For 7 crystals that contain copper, SIESTA calculations at the vdW-DF level give the formation energy, mean nearest-neighbour distance and density of states near the Fermi level shown below. Mean atomic masses are fixed by the formulas and need no calculation.

| crystal | structure | formation energy (eV/atom) | mean nearest-neighbour distance (Å) | mean atomic mass (u) | DOS within 0.2 eV of the Fermi level (states/eV per atom) |
|---|---|---|---|---|---|
| Ti2Cu3IrW2 | I4mm | -0.03 | 2.6430 | 106 | 0.79 |
| LaCuAg | P-6m2 | -0.27 | 2.8973 | 103 | 0.75 |
| Ti2Cu3RuW2 | I4mm | 0.02 | 2.6220 | 94 | 0.85 |
| Ti2CoCu3W2 | I4mm | 0.07 | 2.5811 | 89 | 0.93 |
| Ti2NiCu3W2 | I4mm | 0.08 | 2.6170 | 89 | 1.13 |
| TiCu2Mo | Pmn2_1 | 0.17 | 2.6309 | 68 | 1.18 |
| AlCu | R-3m | -0.10 | 2.6649 | 45 | 0.33 |

As formation energy rises, density of states near the Fermi level mostly rises too. AlCu and LaCuAg break the pattern. The formation energy of AlCu is higher (-0.10 eV/atom against -0.27 eV/atom), but its density of states near the Fermi level is lower (0.33 states/eV per atom against 0.75 states/eV per atom).